Estimated Vickers hardness, elastic constant C11 and maximum zone-centre phonon frequency without LO shift of crystals that contain aluminium

The data set contains 10 crystals that contain aluminium. For each, the estimated Vickers hardness, elastic constant C11 and maximum zone-centre phonon frequency without LO shift were calculated with PET-OMAD-S, using UPET.

<table>
<tr><th>crystal</th><th>structure</th><th>estimated Vickers hardness (GPa)</th><th>C11 (GPa)</th><th>max. phonon at Γ, no LO shift (cm⁻¹)</th></tr>
<tr><td>AlGa2InAs4</td><td>I-42m</td><td>5</td><td>88</td><td>353.3</td></tr>
<tr><td>Al2AsP</td><td>P2_13</td><td>6</td><td>125</td><td>412.4</td></tr>
<tr><td>Al3GaAs3P</td><td>R3m</td><td>6</td><td>127</td><td>428.1</td></tr>
<tr><td>Al3As2P</td><td>I-4m2</td><td>6</td><td>130</td><td>419.2</td></tr>
<tr><td>Al2AsP</td><td>P3m1</td><td>6</td><td>130</td><td>409.4</td></tr>
<tr><td>Al2GaAs2P</td><td>P3m1</td><td>6</td><td>130</td><td>416.6</td></tr>
<tr><td>Al6P5N</td><td>P31m</td><td>6</td><td>159</td><td>593.1</td></tr>
<tr><td>Al3InAs2N2</td><td>P-4m2</td><td>6</td><td>166</td><td>593.9</td></tr>
<tr><td>AlGa3P3N</td><td>R3m</td><td>8</td><td>174</td><td>554.1</td></tr>
<tr><td>Al6GaBN8</td><td>P-42m</td><td>19</td><td>319</td><td>868.9</td></tr>
</table>

The maximum zone-centre phonon frequency without LO shift and the elastic constant C11 broadly increase together: where the maximum zone-centre phonon frequency without LO shift is higher, the elastic constant C11 is usually higher. The tendency does not hold for Al3GaAs3P and Al2AsP (P3m1). Although the maximum zone-centre phonon frequency without LO shift of Al3GaAs3P is higher (428.1 cm⁻¹ compared with 409.4 cm⁻¹), its elastic constant C11, 127 GPa, is lower than that of Al2AsP (P3m1), 130 GPa. Separating the 4 crystals that contain nitrogen from the others gives mean values of the maximum zone-centre phonon frequency without LO shift of 652.5 cm⁻¹ and 406.5 cm⁻¹, respectively. The data set includes crystals that exist only on paper. Whether each of them can be made is not something these calculations reveal.